A comparison of electron affinity and band gap across films that contain oxygen

Listed below are 7 films that contain oxygen, each with its electron affinity and band gap, all calculated with HSE12 as implemented in VASP. The geometries were not optimised in this step, having previously been relaxed with HSE06.

```
crystal          crystal structure    film  electron affinity (eV)  band gap (eV)
GaHO2(010)                    Pnma   7.4 Å                     3.2           4.90
TaNO(110)                   P2_1/c   3.5 Å                     3.4           3.19
Mn2As2O7(110)                 C2/m  15.7 Å                     3.6           3.74
Li3AlGa2O6(010)                 Cm   4.6 Å                     3.1           4.42
SrO2(100)                     Cmcm  12.9 Å                     1.0           4.37
HfO2(110)                   P2_1/c  10.8 Å                     1.4           5.70
SnO2(101)                   rutile  10.7 Å                     5.9           2.74
```

In general, the electron affinity decreases as the band gap increases, although the correspondence is not strict. GaHO2(010) departs from this tendency. Its band gap is larger than that of SrO2(100) (4.90 eV against 4.37 eV), yet its electron affinity is larger (3.2 eV against 1.0 eV). Of the crystals listed, HfO2(110) has the largest band gap, at 5.70 eV, and SnO2(101) the smallest band gap, at 2.74 eV.